This section reports shear modulus and elastic constant C13 of 10 crystals of space group P3m1 that contain phosphorus, computed with PET-OMAD-S in UPET 0.3.1. The column of mean atomic mass is included for reference and is determined by composition alone.

| crystal | shear modulus (GPa) | mean atomic mass (u) | C13 (GPa) |
|---|---|---|---|
| Al3In3As5P | 29.02 | 69.2 | 35.0 |
| Al2In2Sb3P | 24.86 | 85.0 | 26.6 |
| CaMg2BiP | 27.99 | 65.7 | 26.0 |
| GaB2SbP2 | 66.49 | 45.8 | 52.6 |
| Al2Ga4Sb3P3 | 29.82 | 65.9 | 32.9 |
| InBSbP | 42.56 | 69.6 | 34.1 |
| AlB3P4 | 84.98 | 22.9 | 61.1 |
| HfMoPC | 119.87 | 79.4 | 156.6 |
| AlB2SbP2 | 61.65 | 38.7 | 55.5 |
| InB2SbP2 | 48.50 | 53.4 | 54.0 |

- There is a tendency for the shear modulus to be higher in crystals whose elastic constant C13 is higher, with some exceptions.
- A counterexample is Al3In3As5P against Al2Ga4Sb3P3: its elastic constant C13 is higher (35.0 GPa against 32.9 GPa), but its shear modulus of 29.02 GPa is lower than the 29.82 GPa of Al2Ga4Sb3P3.
- The highest shear modulus in the table belongs to HfMoPC (119.87 GPa), the lowest to Al2In2Sb3P (24.86 GPa).